Results for crystals that contain mercury: band gaps

For 7 crystals that contain mercury, band gaps were calculated with revPBE using GPAW. The results are given below. The crystal structures were relaxed beforehand with LDA. The mean atomic mass is not a calculated result. It follows directly from the chemical formula.

```
crystal	structure	mean atomic mass (u)	band gap (eV)
CdHg4Te5	Imm2	155.3	0.00
ZnHg4Te5	Imm2	150.6	0.00
ZnCdHgS3	Imm2	79.1	0.92
HgPbS2	R3m	118.0	0.92
Mg3Cd4HgSe8	Pm	84.7	1.08
Mg3Cd4HgTe8	Pm	109.0	1.13
Mg3Cd4HgS8	Pm	61.2	1.60
```

A larger band gap is mostly accompanied by a lower mean atomic mass. The tendency does not hold for Mg3Cd4HgTe8 compared with ZnCdHgS3. Although the band gap of Mg3Cd4HgTe8 is larger (1.13 eV against 0.92 eV), its mean atomic mass, 109.0 u, is higher than the 79.1 u of ZnCdHgS3. Mean band gap: 1.27 eV for the 3 crystals that contain magnesium, 0.46 eV for the remaining crystals. Series with one element varied down a group: Mg3Cd4HgS8 1.60 eV, Mg3Cd4HgSe8 1.08 eV, Mg3Cd4HgTe8 1.13 eV. The band gap is not monotonic in this series.

The band gaps obtained with revPBE are, as a rule, smaller than measured band gaps.